Calculations with PBE in Quantum ESPRESSO gave the ionisation energy, electron affinity and band gap of 10 films that contain germanium, which are listed in the table.

```
crystal,crystal structure,film,ionisation energy (eV),electron affinity (eV),band gap (eV)
ZnGeAsP(11-20),R3m,4.0 Å,5.52,4.35,1.2
Ge2Sn(11-20),P3m1,"8.6 Å, H-capped",4.53,3.90,0.6
Ga2Ge2O7(001),C2/c,9.3 Å,7.35,4.54,2.8
Si2Ge(11-20),P3m1,"3.9 Å, H-capped",5.08,2.94,2.1
Si2GeC(100),Pmn2_1,8.6 Å,4.74,4.35,0.4
GeSn(11-20),R-3m,"6.6 Å, H-capped",4.72,3.98,0.7
GeC(10-10),wurtzite,"8.4 Å, H-capped",4.47,1.75,2.7
Ge3Sn(100),Pmn2_1,"8.4 Å, H-capped",4.73,3.59,1.1
Ge4F(0001),–,"13 Å, H-capped, F at the surface",6.96,6.94,0.0
Si5Ge(11-20),P3m1,"7.8 Å, H-capped",4.73,3.49,1.2
```

Crystals with a larger electron affinity mostly had a higher ionisation energy as well. An exception appeared between GeSn(11-20) and Si2Ge(11-20). The electron affinity was 3.98 eV for GeSn(11-20) and 2.94 eV for Si2Ge(11-20), but the ionisation energy was 4.72 eV and 5.08 eV, so the ionisation energy of GeSn(11-20) was lower.

A further departure was recorded for Ge2Sn(11-20) relative to Si5Ge(11-20). Its electron affinity was larger (3.90 eV against 3.49 eV), and its ionisation energy was nevertheless lower (4.53 eV against 4.73 eV). The largest electron affinity in the table belonged to Ge4F(0001) (6.94 eV), the smallest to GeC(10-10) (1.75 eV).